### Results for crystals that contain tin: maximum zone-centre phonon frequency without LO shift and volume per atom

Listed below are the maximum zone-centre phonon frequency without LO shift and volume per atom of 10 crystals that contain tin. The numbers come from calculations with WC as the method and SIESTA 5.4.2 as the code.

| crystal | structure | max. phonon at Γ, no LO shift (cm⁻¹) | volume per atom (Å³) |
|---|---|---|---|
| SnTe | rock salt | 36.48 | 31.76 |
| ZrTiSn2O6 | P4/mmm | 761.40 | 13.11 |
| GeSnS2 | R-3m | 231.95 | 21.81 |
| Na2MgSn | P6_3/mmc | 257.48 | 27.65 |
| Cu2ZnSnSe4 | I-42m | 226.64 | 23.39 |
| Ti2SnC | P6_3/mmc | 626.20 | 14.70 |
| SnSb | P4/mmm | 119.21 | 28.84 |
| Sn3Te2S | P-3m1 | 181.73 | 28.98 |
| SnPb | NiAs type | 106.08 | 31.66 |
| Sn2Sb2Se5 | Cm | 160.98 | 28.26 |

In the volume per atom column, the top value is found for SnTe and the bottom value for ZrTiSn2O6, 31.76 Å³ and 13.11 Å³ respectively. Crystals with a higher maximum zone-centre phonon frequency without LO shift tend to have a smaller volume per atom. The tendency does not hold for Na2MgSn compared with GeSnS2. With 257.48 cm⁻¹ its maximum zone-centre phonon frequency without LO shift is higher than the 231.95 cm⁻¹ of GeSnS2, while its volume per atom of 27.65 Å³ is larger than 21.81 Å³.